Computed density and mean nearest-neighbour distance for crystals that contain germanium

For 15 crystals that contain germanium we calculated the density and mean nearest-neighbour distance with LDA, using CP2K 2026.2. The results are collected in the table below. The mean atomic mass given in the table is derived from the composition alone and is not a result of the calculations.

```
crystal     structure  density (g/cm³)  mean atomic mass (u)  mean nearest-neighbour distance (Å)
TiGe2O6          C222            3.147                 32.12                               1.7203
Si2Ge           I-4m2            3.523                 42.93                               2.3546
Si3GeC2        P6_3mc            3.968                 30.15                               1.9604
Si3GeSn2           Cm            4.594                 65.72                               2.4224
Si2Ge9Sn           Cm            5.162                 69.05                               2.4042
Ge3As4           P31c            5.223                 73.94                               2.4422
Ge4Se3S        P4/mmm            5.685                 69.94                               2.6994
Ge5C            I-4m2            5.784                 62.53                               2.2330
ZnGeSb2         I-42d            5.797                 95.38                               2.5990
GeO         rock salt            5.827                 44.31                               2.3287
GeSnTeS           R3m            5.910                 87.75                               2.7627
GeTe             Pnma            6.519                100.11                               2.8918
CoNiSi2Ge2       R-3m            6.622                 53.18                               2.3161
VGe2Sb            R3m            7.031                 79.49                               2.5483
Ni6Si2Ge          P-6            8.341                 53.44                               2.2967
```

Crystals with a larger mean nearest-neighbour distance generally have a higher mean atomic mass as well. This tendency is not without exceptions. Si2Ge has a larger mean nearest-neighbour distance than Ge5C (2.3546 Å against 2.2330 Å), yet its mean atomic mass is lower (42.93 u against 62.53 u). Ge4Se3S also departs from the trend when compared with VGe2Sb, as it combines a larger mean nearest-neighbour distance (2.6994 Å versus 2.5483 Å) with a lower mean atomic mass (69.94 u versus 79.49 u).